For 8 crystals that contain gallium, the band gaps were calculated with HSE06@PBE, using GPAW, and are collected in the following table. The calculations were done on structures that had previously been relaxed with r2SCAN. No calculation was needed for the mean atomic mass, since it follows from the formula.

| crystal | band gap (eV) | mean atomic mass (u) |
|---|---|---|
| Ga3As2P (Cm) | 1.639 | 65.0 |
| Al3Ga3Sb4As2 (Pmm2) | 0.716 | 77.2 |
| MgAl2Ga2CdO8 (Imm2) | 4.475 | 32.7 |
| AlGa2SbAs2 (Imm2) | 1.102 | 73.0 |
| Ga2CdS4 (I-4) | 3.219 | 54.3 |
| Y3Al3Ga2N8 (Pm) | 2.487 | 37.4 |
| LiGaTe2 (I-42d) | 2.453 | 83.0 |
| YGaO3 (Pnma) | 5.615 | 41.3 |

Where the mean atomic mass is higher, the band gap is mostly smaller. This does not hold for LiGaTe2 and AlGa2SbAs2. The mean atomic mass of LiGaTe2 is higher (83.0 u against 73.0 u), but its band gap is larger, at 2.453 eV against 1.102 eV. The largest band gap in the table is found for YGaO3 (5.615 eV), and the smallest for Al3Ga3Sb4As2 (0.716 eV). Averaged over the 3 crystals that contain arsenic, the band gap comes to 1.152 eV. The other crystals give a mean of 3.650 eV.